**Calculated Poisson's ratio and Young's modulus of crystals of space group P3m1**

Using GFN1-xTB as implemented in tblite, we computed the Poisson's ratio and Young's modulus of 9 crystals of space group P3m1. The table below summarizes these values.

| crystal | Poisson's ratio | Young's modulus (GPa) |
|---|---|---|
| Si2Ge3C | 0.37 | 70.7 |
| NbW2MoS8 | 0.33 | 58.4 |
| GaAl3As4 | 0.31 | 74.8 |
| TaSi5C6 | 0.27 | 258.0 |
| WMoSe2S2 | 0.26 | 79.1 |
| SiGe2Sn3 | 0.35 | 59.8 |
| B8P7N | 0.17 | 346.0 |
| Al3GaIn2P6 | 0.30 | 83.0 |
| Al6AsP5 | 0.28 | 90.9 |

The highest Young's modulus in the table belongs to B8P7N (346.0 GPa), and the lowest belongs to NbW2MoS8 (58.4 GPa). In general, the Poisson's ratio is lower where the Young's modulus is higher, although the trend is not strict. The trend does not hold for Si2Ge3C and NbW2MoS8. Although the Young's modulus of Si2Ge3C, 70.7 GPa, is higher than that of NbW2MoS8, 58.4 GPa, its Poisson's ratio is higher, at 0.37 against 0.33.